**Debye temperature, shear modulus, bulk modulus and mean nearest-neighbour distance of elemental crystals**

9 elemental crystals listed. Their Debye temperature, shear modulus, bulk modulus and mean nearest-neighbour distance were calculated with WC, run in Quantum ESPRESSO 7.5.

| crystal | structure | elastic Debye temperature (K) | shear modulus (GPa) | bulk modulus (GPa) | mean nearest-neighbour distance (Å) |
|---|---|---|---|---|---|
| Au | fcc | 146.12 | 23.6 | 174 | 2.8929 |
| La | fcc | 164.85 | 17.7 | 28 | 3.6462 |
| Y | fcc | 239.15 | 24.6 | 42 | 3.5194 |
| Pd | fcc | 293.65 | 55.1 | 204 | 2.7495 |
| V | bcc | 324.70 | 33.2 | 198 | 2.5641 |
| W | bcc | 374.92 | 154.9 | 322 | 2.7391 |
| Ni | fcc | 515.57 | 107.3 | 228 | 2.4530 |
| C | Ia-3 | 2211.74 | 525.1 | 402 | 1.4566 |
| C | P6_3/mmc | 2226.71 | 526.2 | 445 | 1.5401 |

The Debye temperature of C (P6_3/mmc) is the highest here, 2226.71 K. That of Au is the lowest, 146.12 K. Where the Debye temperature is higher, the shear modulus is mostly higher as well. Compare La and Au. La has the higher Debye temperature, 164.85 K against 146.12 K. But its shear modulus is lower, 17.7 GPa against 23.6 GPa.